The table below lists 8 crystals that contain silver with their volume per atom and formation energy, all calculated with PBEsol in GPAW 26.7.0.

```
crystal              volume per atom (Å³)  formation energy (eV/atom)
Ag3Ir (Pmm2)                        15.86                      0.3284
InAg7AuSn (Pm)                      18.16                      0.0342
Al2Cd4AgIr (R3m)                    19.13                     -0.0238
MgZnAgSb (F-43m)                    19.79                      0.0391
KMnAgS2 (I-4m2)                     21.84                     -0.5940
CsRbAgSbCl6 (F-43m)                 29.21                     -1.3315
Cu3AgHg2Sn2Te8 (C2)                 30.25                     -0.1197
Cs2AgSbI6 (P4/mmm)                  41.92                     -0.9808
```

The formation energy is highest for Ag3Ir (0.3284 eV/atom) and lowest for CsRbAgSbCl6 (-1.3315 eV/atom). As a rule of thumb for this table, the higher the formation energy, the smaller the volume per atom, although the trend is not strict. The trend does not hold for MgZnAgSb and InAg7AuSn. The formation energy is 0.0391 eV/atom for MgZnAgSb and 0.0342 eV/atom for InAg7AuSn, while the volume per atom is 19.79 Å³ for MgZnAgSb, which is larger than the 18.16 Å³ of InAg7AuSn.